Values of mean nearest-neighbour distance and density for crystals with the rock-salt structure

With vdW-DF-cx in Quantum ESPRESSO, the mean nearest-neighbour distance and density were calculated for 7 crystals with the rock-salt structure, and the table collects the results.

| crystal | mean nearest-neighbour distance (Å) | density (g/cm³) |
|---|---|---|
| HfC | 2.310 | 12.8 |
| CdO | 2.354 | 8.2 |
| GeO | 2.356 | 5.6 |
| CaO | 2.391 | 3.4 |
| SnO | 2.528 | 6.9 |
| GaS | 2.601 | 4.8 |
| NaI | 3.233 | 3.7 |

In the table, the largest mean nearest-neighbour distance belongs to NaI (3.233 Å) and the smallest mean nearest-neighbour distance to HfC (2.310 Å). On the whole, the mean nearest-neighbour distance falls as the density rises, though not in every case. A counterexample is GaS, whose density of 4.8 g/cm³ is higher than the 3.4 g/cm³ of CaO, while its mean nearest-neighbour distance, 2.601 Å, is larger than the 2.391 Å found for CaO.